The following table gives calculated minimum direct gaps for 7 crystals of space group P-6m2 that contain fluorine. The calculations used HSE06 and were carried out in VASP. The structures used here were first relaxed with PBEsol. The tabulated values were then calculated on those fixed structures. The mean atomic mass in the table is not a calculated result. It follows directly from the formula.

```
crystal    mean atomic mass (u)  minimum direct gap (eV)
KLaF4                      42.3                    7.916
KCaCO3F                    22.6                    6.235
LaAgF4                     53.8                    4.590
Mg2ScSe3F                  49.9                    2.566
MgZnPF                     34.9                    1.078
MgZnNF                     30.7                    1.060
MgZnAsF                    45.9                    0.795
```

The largest minimum direct gap in the table belongs to KLaF4, and the smallest minimum direct gap belongs to MgZnAsF. Knowing the minimum direct gap of a crystal in this set does not tell you much about its mean atomic mass. Take MgZnNF 1.060 eV, MgZnPF 1.078 eV, MgZnAsF 0.795 eV. One element steps down its group each time, but the minimum direct gap shows no steady trend. Splitting the table by whether the crystals contain magnesium gives a mean minimum direct gap of 1.375 eV for those 4 crystals and 6.247 eV for the rest.